## Comparing crystals that contain magnesium by Young's modulus, elastic constant C13 and elastic constant C44

Each row of the table is one of 17 crystals that contain magnesium, with its Young's modulus, elastic constant C13 and elastic constant C44 as obtained from SevenNet-l3i5 calculations in SevenNet.

| crystal | structure | Young's modulus (GPa) | C13 (GPa) | C44 (GPa) |
|---|---|---|---|---|
| MgFeB4 | P6/mmm | 202.5 | 166.65 | 35.0 |
| MgSiN2 | I-42d | 247.9 | 149.70 | 164.5 |
| MgSb2O6 | P4_2/mnm | 233.7 | 106.10 | 92.4 |
| MgGa3Ni4 | R-3m | 52.2 | 101.06 | 15.3 |
| MgBe3O4 | P3m1 | 187.2 | 88.76 | 38.8 |
| MgSc2O4 | R3m | 151.9 | 86.69 | 63.5 |
| Mg2Sc3AlO8 | R-3m | 185.4 | 83.34 | 66.2 |
| MgIn2GeO6 | R3 | 185.2 | 76.42 | 65.5 |
| Mg4ZnO5 | R-3m | 214.8 | 73.67 | 73.1 |
| Mg6SeSO4 | P-3m1 | 114.7 | 69.44 | 49.8 |
| MgTaInC | P-6m2 | 89.9 | 53.94 | 14.1 |
| MgInHC | P4/mmm | 83.3 | 52.50 | 33.8 |
| MgPbSb4O12 | P-31m | 124.3 | 51.92 | 38.7 |
| MgZn2SeS2 | P3m1 | 56.8 | 39.22 | 16.3 |
| MgCd2S3 | P3m1 | 43.1 | 36.62 | 13.8 |
| MgHg4Te4Se | I-4 | 32.7 | 31.29 | 17.8 |
| BaMg2Bi2 | P-3m1 | 28.0 | 25.28 | 12.8 |

The highest elastic constant C13 in the table belongs to MgFeB4 (166.65 GPa), and the lowest to BaMg2Bi2 (25.28 GPa). As a general tendency, the elastic constant C13 and the Young's modulus rise together: crystals whose elastic constant C13 is higher usually have a higher Young's modulus. One exception is MgGa3Ni4 compared with Mg4ZnO5: its elastic constant C13 is higher, 101.06 GPa against 73.67 GPa, but its Young's modulus of 52.2 GPa is lower than the 214.8 GPa of Mg4ZnO5. Taken together, the 3 crystals in the table that contain selenium have a mean elastic constant C13 of 46.65 GPa. For the other crystals, the mean is 82.33 GPa.